Calculated Poisson's ratio and elastic constant C12 of 10 elemental crystals are given below. Method: PET-OMAD-S. Program: UPET.

| crystal | structure | Poisson's ratio | C12 (GPa) |
|---|---|---|---|
| Pd | hcp | 0.42 | 202.8 |
| Sn | I4_1/amd | 0.40 | 63.6 |
| Y | hcp | 0.25 | 19.7 |
| C | I4/mmm | 0.11 | 163.9 |
| Ta | bcc | 0.43 | 163.4 |
| Bi | bcc | 0.43 | 57.1 |
| Si | I4/mmm | 0.31 | 72.3 |
| Li | hcp | 0.34 | 13.2 |
| Sb | bcc | 0.40 | 59.6 |
| Nb | bcc | 0.43 | 123.0 |

Sorting by elastic constant C12 gives no clear pattern in Poisson's ratio. The elastic constant C12 of C (163.9 GPa) is close to that of Ta (163.4 GPa). Their Poisson's ratios differ clearly: 0.11 against 0.43.